### Computed band gaps for crystals of space group I-4m2

For 11 crystals of space group I-4m2, the band gaps were calculated with r2SCAN+D3(BJ) using GPAW 26.7.0, and the results are collected below. Before the property calculations, each structure was relaxed with PBEsol. The mean atomic mass was obtained from the formula of each crystal, not calculated.

| crystal | mean atomic mass (u) | band gap (eV) |
|---|---|---|
| In3SbAs2 | 102.68 | 0.00 |
| Ge2Sn3C | 85.57 | 0.00 |
| Al2GaAs3 | 58.08 | 1.74 |
| Cd3SeS2 | 80.05 | 1.33 |
| Al3SbAs2 | 58.76 | 1.51 |
| Ga3P2N | 47.52 | 0.67 |
| Ga2BSbAs2 | 70.31 | 0.22 |
| Ga3SbAs2 | 80.13 | 0.54 |
| Ga2InP3 | 57.86 | 1.70 |
| Al3As2P | 43.63 | 1.81 |
| Al2InN3 | 35.13 | 2.23 |

In the series Al3SbAs2 1.51 eV, Ga3SbAs2 0.54 eV, In3SbAs2 0.00 eV, one element moves down its group, and the band gap decreases with every step. Crystals with a larger band gap tend to have a lower mean atomic mass. Exceptions exist. One is Al2GaAs3, whose band gap of 1.74 eV is larger than the 0.67 eV of Ga3P2N, while its mean atomic mass of 58.08 u is higher than the 47.52 u of Ga3P2N. For the 4 crystals that contain aluminium, the mean band gap comes to 1.82 eV. The other crystals average 0.64 eV.